The table lists the effective hole mass, effective electron mass and minimum direct gap of 6 crystals that contain tellurium, calculated with LDA in Quantum ESPRESSO 7.5. The crystal structures were relaxed beforehand with PBE.

| crystal | hole mass (mₑ) | electron mass (mₑ) | minimum direct gap (eV) |
|---|---|---|---|
| ZnPbTeSe (R3m) | 0.5 | 0.437 | 1.32 |
| Zn4TeSe3 (P-43m) | 0.2 | 0.063 | 0.70 |
| Cs2TeCl6 (Fm-3m) | 2.6 | 0.682 | 2.80 |
| BaMgTe4 (P2_1/c) | 0.4 | 0.376 | 1.05 |
| Ge5Te3SeS (Cm) | 0.2 | 0.185 | 0.61 |
| MgZn2CdTe4 (Cm) | 0.2 | 0.076 | 0.87 |

In terms of minimum direct gap, Cs2TeCl6 comes top with 2.80 eV and Ge5Te3SeS bottom with 0.61 eV. The effective hole mass and the minimum direct gap tend to go up and down together across the table. Averaged over the 3 crystals that contain selenium, the minimum direct gap is 0.88 eV, compared with 1.57 eV for the others.